Below are Young's modulus and volume per atom of 11 crystals of space group P1. None of the values is measured. They were computed in SevenNet 0.13.0 with SevenNet-0.

| crystal | Young's modulus (GPa) | volume per atom (Å³) |
|---|---|---|
| Cs4Ga3BSe12 | 6.32 | 34.489 |
| AlGaInSb3 | 35.72 | 28.032 |
| Ge3Se5O | 30.54 | 26.723 |
| Si2GeSn3S12 | 28.23 | 25.756 |
| Ga2CuAgTeSe3 | 38.99 | 25.583 |
| Zn4Sn4Sb2AsP5 | 48.01 | 25.547 |
| Ga5InAs5P | 66.80 | 24.091 |
| TiSiGe2N4O2 | 124.48 | 14.305 |
| NaLiCuW2O8 | 83.99 | 12.056 |
| KNaGa2O4 | 128.24 | 11.846 |
| ZrHf3O8 | 222.57 | 11.773 |

The Young's modulus and the volume per atom tend to move in opposite directions. Crystals with a higher Young's modulus mostly have a smaller volume per atom. AlGaInSb3 and Si2GeSn3S12 form an exception. AlGaInSb3 has a higher Young's modulus (35.72 GPa against 28.23 GPa). Its volume per atom is larger all the same (28.032 Å³ against 25.756 Å³). The volume per atom spans from 11.773 Å³ for ZrHf3O8 to 34.489 Å³ for Cs4Ga3BSe12.

These are calculated crystals. Some have not been made and exist only on paper. The calculations do not show which can be.